## Ionisation energy, electron affinity and mean nearest-neighbour distance for a set of films with (110) faces that contain sulfur

This table gives calculated values of the ionisation energy, electron affinity and mean nearest-neighbour distance for 8 films with (110) faces that contain sulfur. All values come from r2SCAN calculations run in the unnamed code.

| crystal | crystal structure | film | ionisation energy (eV) | electron affinity (eV) | mean nearest-neighbour distance (Å) |
|---|---|---|---|---|---|
| TaAgS3(110) | Cmcm | 9.7 Å | 5.6 | 5.11 | 2.4329 |
| SnSeS(110) | – | 8 Å, S at the surface | 6.0 | 5.02 | 2.5595 |
| TiS2(110) | Pca2_1 | 12.7 Å | 5.7 | 4.94 | 2.3523 |
| Sn3TeSe3S2(110) | – | 8 Å, Te at the surface | 5.5 | 4.90 | 2.5958 |
| Cd2SeS(110) | P4/mmm | 11.0 Å | 5.4 | 4.85 | 2.7062 |
| AgGaS2(110) | – | 8 Å, S at the surface | 6.2 | 4.11 | 2.3001 |
| CdS(110) | zinc blende | 6.2 Å | 6.1 | 3.95 | 2.4858 |
| Pb7SeS6(110) | C2/m | 8.3 Å | 4.9 | 3.43 | 2.7139 |

On the whole, the mean nearest-neighbour distance falls as the ionisation energy rises: where the ionisation energy is higher, the mean nearest-neighbour distance is mostly smaller. Not every pair fits. Take SnSeS(110) (ionisation energy 6.0 eV, mean nearest-neighbour distance 2.5595 Å) and TaAgS3(110) (ionisation energy 5.6 eV, mean nearest-neighbour distance 2.4329 Å): SnSeS(110) has the higher ionisation energy, yet its mean nearest-neighbour distance is larger. The highest ionisation energy in the table belongs to AgGaS2(110) and the lowest ionisation energy to Pb7SeS6(110). The 4 crystals that contain selenium have a mean ionisation energy of 5.5 eV, the others one of 5.9 eV.